In the table, calculated values of the change in volume per atom, distance to the site's neighbours and maximum gap near the Fermi level are given for 6 point defects in crystals that contain gallium. The calculations were performed with the unnamed plane-wave code at the r2SCAN+rVV10 level.

| crystal | crystal structure | defect | change in volume (%) | mean distance to neighbours (Å) | max. gap near the Fermi level (eV) |
|---|---|---|---|---|---|
| GaSb | zinc blende | W-doped, cell of 32 atoms | 0.3 | 2.626 | 0.3 |
| Mg2Al3GaO8 | R-3m | Co-doped, cell of 28 atoms | 0.0 | 1.934 | 2.4 |
| AlGa2In3N6 | P3m1 | Cd-doped, cell of 36 atoms | 1.9 | 2.234 | 0.5 |
| Al2GaAsP2 | I-4m2 | 10% Pb | 2.7 | 2.707 | 1.1 |
| Ga2AsP | R3m | Si-doped, cell of 32 atoms | -0.2 | 2.370 | 1.2 |
| AlGa3O6 | R3 | Ge-doped, cell of 40 atoms | 1.2 | 2.049 | 3.6 |

A tendency is observed for the maximum gap near the Fermi level to be smaller where the distance to the site's neighbours is larger. Al2GaAsP2 with 10% Pb goes against this: its distance to the site's neighbours is larger than that of W-doped GaSb (2.707 Å against 2.626 Å), yet its maximum gap near the Fermi level is larger (1.1 eV against 0.3 eV). Of all entries, Al2GaAsP2 with 10% Pb has the largest distance to the site's neighbours and Co-doped Mg2Al3GaO8 the smallest, with 2.707 Å and 1.934 Å respectively.